### Crystals that contain molybdenum: formation energy, Fermi velocity, mean nearest-neighbour distance and density

This entry collects formation energy, Fermi velocity, mean nearest-neighbour distance and density for 11 crystals that contain molybdenum. None of the values is measured: I calculated all of them in the unnamed plane-wave code with r2SCAN.

| crystal | formation energy (eV/atom) | mean Fermi velocity (×10⁵ m/s) | mean nearest-neighbour distance (Å) | density (g/cm³) |
|---|---|---|---|---|
| TiMo (Cmmm) | −0.0738 | 4.6 | 2.66 | 7.55 |
| MoS3 (ReO3 type) | −0.0530 | 5.5 | 2.33 | 3.15 |
| IrMo (Pmma) | −0.3403 | 5.9 | 2.71 | 16.25 |
| TiTaIrMo (F-43m) | −0.6493 | 4.8 | 2.73 | 13.69 |
| Ta2GaMo (Heusler) | −0.0346 | 2.9 | 2.78 | 13.25 |
| Mo2AsN (P-6m2) | −0.1814 | 4.6 | 2.30 | 9.06 |
| AlNiWMo (F-43m) | −0.0220 | 3.3 | 2.64 | 10.71 |
| AlMoN2 (P3m1) | −0.7458 | 2.4 | 1.91 | 5.63 |
| NbAlMo (P3m1) | −0.2102 | 4.2 | 2.73 | 7.29 |
| CrMoC2 (P4/mmm) | 0.0386 | 4.9 | 2.11 | 7.30 |
| TaMoCN (P-6m2) | −0.4206 | 5.1 | 2.10 | 10.22 |

Knowing the mean nearest-neighbour distance of a crystal in this table tells little about its formation energy.